This table holds calculated values of the maximum atomic spin moment, band gap and surface energy for 7 films that contain oxygen. All calculations used PBEsol and were run in Quantum ESPRESSO.

```
crystal        crystal structure   film  max. spin moment of an atom (μB)  band gap (eV)  surface energy (J/m²)
Sr2CrO4(001)              I4/mmm  6.3 Å                             1.486            0.0                    0.7
CaMnO3(100)                 Pnma  7.9 Å                             2.260            0.2                    1.2
NiWO4(001)                  P2/c  7.4 Å                             1.479            0.3                    1.4
Li2VAlO4(100)               Pmmn  4.0 Å                             1.401            0.5                    0.7
TiCrO4(100)                 Cmmm  9.6 Å                             1.716            0.0                    0.9
YMnO3(100)                  Pnma  5.6 Å                             2.956            1.0                    1.1
MnO2(001)                   Pnma  7.0 Å                             2.388            0.4                    0.7
```

For the 3 entries that contain manganese, the band gap averages 0.5 eV. The remaining entries average 0.2 eV. Sorting by the maximum atomic spin moment does not put the band gap in any recognisable order here.